This table gives calculated defect formation energy and maximum gap near the Fermi level for 6 oxygen vacancies. The method is LDA, and the program is ABINIT.

| crystal | crystal structure | defect | defect formation energy (eV) | max. gap near the Fermi level (eV) |
|---|---|---|---|---|
| K3TaSb2O9 | P-3m1 | O vacancy (next to 1 Sb and 1 Ta), cell of 29 atoms | 3.68 | 0.7 |
| Al2GaInO6 | Cm | O vacancy (next to 3 Al and 1 Ga), cell of 29 atoms | 5.71 | 2.0 |
| YNbO4 | P2_1 | O vacancy (next to 2 Nb, 3 O and 2 Y), cell of 23 atoms | 5.72 | 2.3 |
| YScTa2O8 | P2 | O vacancy (next to 1 Sc, 1 Ta and 1 Y), cell of 23 atoms | 7.29 | 3.0 |
| Mg2SiGeO6 | R3 | O vacancy (site 2 of 2), cell of 39 atoms | 5.60 | 3.5 |
| SiGeO4 | P2_1 | O vacancy (site 4 of 4), cell of 23 atoms | 4.30 | 4.3 |

The largest maximum gap near the Fermi level belongs to the O vacancy in SiGeO4 (4.3 eV), the smallest maximum gap near the Fermi level to the O vacancy in K3TaSb2O9 (0.7 eV). The defect formation energy does not follow the maximum gap near the Fermi level in any clear way within this set.

The defects are neutral, and their energies refer to atoms exchanged with the pure elements.